The density and lattice parameter a shown for these 6 crystals with the rutile structure that contain oxygen come from SevenNet-l3i5+D3(BJ) calculations run in SevenNet. Mean atomic masses come from the chemical formulas, not from the calculations.

```
crystal  density (g/cm³)   a (Å)  mean atomic mass (u)
TiO2                 4.2  4.6154                 26.62
SiO2                 4.2  4.2034                 20.03
ZrO2                 5.2  4.9042                 41.07
GeO2                 6.1  4.4478                 34.88
SnO2                 6.7  4.7972                 50.24
HfO2                 9.3  4.8399                 70.16
```

As a rule, the mean atomic mass is higher where the lattice parameter a is larger, with some exceptions. One exception is TiO2. It has a larger lattice parameter a than GeO2, 4.6154 Å against 4.4478 Å, but a lower mean atomic mass, 26.62 u against 34.88 u. The lattice parameter a ranges from 4.2034 Å for SiO2 to 4.9042 Å for ZrO2.